For 16 crystals of space group I4mm, the table gives the volume per atom and density of states near the Fermi level as calculated with PBEsol using VASP.

```
crystal     volume per atom (Å³)  DOS within 0.2 eV of the Fermi level (states/eV per atom)
W2MoSi5Ge                 13.604                                                        0.1
CeCuPbO4                  14.123                                                        0.1
ScInNiO4                  10.832                                                        0.3
CuAgSn                    17.266                                                        0.3
VWO5                      16.498                                                        0.3
In2Ag3Sn2                 21.462                                                        0.3
Ti2SnN2O                  12.671                                                        0.3
ZrHfZn6                   15.784                                                        0.3
ZrHfTiN3                  10.948                                                        0.3
Hg4PbSe2S3                22.598                                                        0.4
NiCu4Ag2                  12.725                                                        0.4
ZrNbPb2O6                 13.824                                                        0.4
HfMoS5                    34.024                                                        0.5
Ni6SiS2                   11.773                                                        0.6
GaCoSn                    16.805                                                        0.7
HfRuMoN3                  10.633                                                        0.8
```

At 34.024 Å³, the volume per atom of HfMoS5 is the largest in the table. That of HfRuMoN3, at 10.633 Å³, is the smallest. In this table, the density of states near the Fermi level and the volume per atom show no clear relation. Crystals that contain sulfur, 3 in number, average 22.798 Å³ in volume per atom. The remaining ones average 14.398 Å³.